Computed band gap and effective electron mass of crystals that contain magnesium

The table below lists the band gap and effective electron mass of 19 crystals that contain magnesium. I calculated all values with r2SCAN in VASP 6.6.1.

```
crystal	structure	band gap (eV)	electron mass (mₑ)
CaMg2CdSe4	Cm	2.48	0.22
Ba2MgGe2O7	P-42_1m	4.35	0.42
LaMgInO4	I4mm	2.08	0.32
Mg2In2CdSiO8	Cm	1.99	0.30
MgPb2S3	Immm	0.95	0.27
Mg2ZnCd3O6	P2/m	0.78	0.21
Cs3MgBr5	I4/mcm	4.57	0.36
MgCd4HgSe4S2	Cm	1.14	0.12
MgZnC2N4	I2_12_12_1	4.15	0.76
Mg3Zn2Se2S3	Cm	2.92	0.22
MgCdO2	R3m	1.18	0.24
MgS	wurtzite	4.15	0.28
MgGeO3	R-3	4.79	0.36
Mg6Se5S	Cm	3.39	0.23
MgGeSb2	I-42d	0.66	0.07
Mg4Cl5F3	P-43m	4.29	0.38
Mg3CdO4	P-4m2	2.25	0.36
MgZn2CdO4	Amm2	1.15	0.23
Cs3Mg3BrCl8	Cm	5.47	0.42
```

A larger effective electron mass usually goes with a larger band gap here. The tendency does not hold for Mg2In2CdSiO8 and Mg6Se5S. The effective electron mass of Mg2In2CdSiO8 is 0.30 mₑ and that of Mg6Se5S is 0.23 mₑ, but the band gap of Mg2In2CdSiO8, 1.99 eV, is smaller than the 3.39 eV of Mg6Se5S. A further exception is MgPb2S3. Its effective electron mass is larger than that of CaMg2CdSe4 (0.27 mₑ against 0.22 mₑ), yet its band gap is smaller (0.95 eV against 2.48 eV). The 7 crystals that contain cadmium have a mean band gap of 1.57 eV, the others one of 3.48 eV.